## Computed elastic constant C11, minimum optical phonon frequency and electron mean free path at 300 K for a set of crystals that contain niobium

For 9 crystals that contain niobium, the elastic constant C11, minimum optical phonon frequency and electron mean free path at 300 K listed here were calculated with PBEsol, using the unnamed code.

```
crystal,C11 (GPa),min. optical phonon at Γ (cm⁻¹),electron mean free path at 300 K (nm)
HfNbC2 (P-3m1),471.39,51,2
Nb2AlN (P6_3/mmc),331.06,86,7
NbAl2Ru3 (P-3m1),399.57,170,10
NbGaCo2 (P4/mmm),319.22,149,7
TaNb5N6 (P-6m2),634.85,84,15
ScNbC2 (R-3m),476.14,209,14
NbMoSi (P-62m),390.60,126,4
TaNb4CN4 (P3m1),577.71,96,10
ZrNbSi2 (R-3m),217.47,168,3
```

The elastic constant C11 ranges from 217.47 GPa for ZrNbSi2 to 634.85 GPa for TaNb5N6. Crystals with a longer electron mean free path at 300 K mostly have a higher elastic constant C11 as well.

One exception is NbGaCo2: its electron mean free path at 300 K is longer than that of HfNbC2 (7 nm against 2 nm), yet its elastic constant C11, 319.22 GPa, is lower than that of HfNbC2, 471.39 GPa. For the 3 crystals that contain nitrogen, the elastic constant C11 averages 514.54 GPa, whereas the other crystals average 379.06 GPa.